Crystals of space group C2/m that contain lead: calculated band gap and mean nearest-neighbour distance

Calculations with PBE in VASP supply the band gap and mean nearest-neighbour distance of 15 crystals of space group C2/m that contain lead, and the table collects the results. The mean atomic mass requires no calculation of the crystal at all, since it follows from the formula. The band gaps from PBE should be read with the usual caution, since they tend to be smaller than measured ones.

| crystal | band gap (eV) | mean nearest-neighbour distance (Å) | mean atomic mass (u) |
|---|---|---|---|
| Pb6Te5O | 0.7 | 2.9527 | 158.10 |
| Pb4Te2SeS | 0.6 | 3.1080 | 149.38 |
| Pb4TeS3 | 0.6 | 3.0372 | 131.57 |
| Mg3Sn2PbSe6 | 0.5 | 2.8475 | 82.61 |
| Pb7SeS6 | 0.5 | 3.0029 | 122.98 |
| Pb6Se5O | 0.4 | 2.8727 | 137.84 |
| Pb6S5O | 0.3 | 2.8375 | 118.29 |
| Ba3Ge7Pb2 | 0.0 | 2.9659 | 111.23 |
| Pb2BiPS6 | 0.0 | 2.4715 | 84.67 |
| Na2GePbS4 | 0.0 | 2.6202 | 56.76 |
| Ba2PbBiO6 | 0.0 | 2.3070 | 78.68 |
| Pb2Te2SeS | 0.0 | 2.7968 | 130.11 |
| PbBi | 0.0 | 3.1948 | 208.09 |
| BaGe2Pb | 0.0 | 3.0280 | 122.45 |
| Ag2GePbS4 | 0.0 | 2.6789 | 77.98 |

The table suggests that the mean atomic mass follows the mean nearest-neighbour distance in the same direction, so that a larger mean nearest-neighbour distance generally goes along with a higher mean atomic mass. Compare Ba3Ge7Pb2 with Pb2Te2SeS: Ba3Ge7Pb2 has the larger mean nearest-neighbour distance, 2.9659 Å against 2.7968 Å, while its mean atomic mass of 111.23 u is lower than the 130.11 u of Pb2Te2SeS. PbBi stands out with a mean nearest-neighbour distance of 3.1948 Å, the largest in the table, while the mean nearest-neighbour distance of Ba2PbBiO6, at 2.3070 Å, is the smallest.